Here 9 crystals that contain rubidium are set side by side by their longitudinal speed of sound, Young's modulus and density. Every value was computed with r2SCAN using GPAW 26.7.0.

| crystal | structure | longitudinal speed of sound (km/s) | Young's modulus (GPa) | density (g/cm³) |
|---|---|---|---|---|
| RbLiS | P6_3/mmc | 4.43 | 47.5 | 2.735 |
| Rb2NaYCl6 | Fm-3m | 3.78 | 31.5 | 2.749 |
| RbF | rock salt | 3.38 | 29.9 | 3.869 |
| Rb2PtCl6 | Fm-3m | 2.74 | 24.0 | 3.913 |
| RbAu | CsCl type | 2.04 | 23.1 | 6.803 |
| Rb2SnCl6 | Fm-3m | 2.85 | 20.8 | 3.197 |
| RbPbI3 | cubic perovskite | 2.45 | 19.2 | 4.399 |
| Rb2PtI6 | Fm-3m | 1.98 | 15.2 | 5.072 |
| CsRbPtI6 | F-43m | 1.90 | 14.7 | 5.154 |

There is a general trend linking the two properties. Crystals whose density is higher mostly have a longitudinal speed of sound that is lower. RbF and Rb2SnCl6 go against the tendency: RbF has the higher density of the two (3.869 g/cm³ against 3.197 g/cm³), while its longitudinal speed of sound is higher (3.38 km/s against 2.85 km/s).